The table lists the density and volume per atom of 19 crystals that contain copper, calculated with PBEsol in GPAW 26.7.0. The mean atomic mass is simply worked out from the formula, not obtained from the calculations.

| crystal | structure | density (g/cm³) | volume per atom (Å³) | mean atomic mass (u) |
|---|---|---|---|---|
| GaCu3 | Pmmm | 8.81 | 12.3 | 65.1 |
| CoCuO2 | R-3m | 6.57 | 9.8 | 38.6 |
| La2CuPdSi4 | Amm2 | 6.16 | 18.9 | 70.0 |
| Cu2CN2 | I4/mmm | 4.64 | 12.0 | 33.4 |
| LiTi4CuS8 | F-43m | 3.49 | 17.6 | 37.0 |
| Cu2PdSn | Pmn2_1 | 10.08 | 14.5 | 88.1 |
| AlGaCu6 | Pmm2 | 8.18 | 12.1 | 59.7 |
| TiAl2Cu | P4/mmm | 4.79 | 14.3 | 41.3 |
| Ti2AlCu | Pmmm | 5.24 | 14.7 | 46.6 |
| Na5CuSb2 | R-3m | 3.36 | 26.1 | 52.8 |
| TiAlCu | P3m1 | 5.31 | 14.4 | 46.1 |
| Al4CuRu | P2_1/m | 4.70 | 16.0 | 45.4 |
| KCu6AgO4 | R-3m | 5.41 | 15.2 | 49.4 |
| Al2Ni2Cu3Pt3 | Pm | 12.07 | 13.0 | 94.7 |
| CuAuBi2S4 | Pm | 7.51 | 22.3 | 100.8 |
| CuGeP2 | R3m | 4.44 | 18.5 | 49.5 |
| CuAg2AsS4 | Ama2 | 4.96 | 20.2 | 60.3 |
| NiCu | Cmmm | 9.30 | 10.9 | 61.1 |
| Ni4Cu5Sn3 | P3m1 | 9.57 | 13.1 | 75.7 |

The highest density belongs to Al2Ni2Cu3Pt3, at 12.07 g/cm³. The lowest density belongs to Na5CuSb2, at 3.36 g/cm³. There is a general trend in the table. When the density is higher, the mean atomic mass is in most cases higher as well. Compare CoCuO2 with Na5CuSb2: the density is higher for CoCuO2 (6.57 g/cm³) than for Na5CuSb2 (3.36 g/cm³), while the mean atomic mass of CoCuO2 (38.6 u) is lower than that of Na5CuSb2 (52.8 u). This is an exception to the tendency. Although the atoms of Na5CuSb2 are heavier, Na5CuSb2 is the less dense of the two, because its atoms take up more room: 26.1 Å³ per atom against 9.8 Å³ for CoCuO2. A mean density of 10.31 g/cm³ is found for the 3 crystals that contain nickel, against 5.85 g/cm³ for the remaining ones.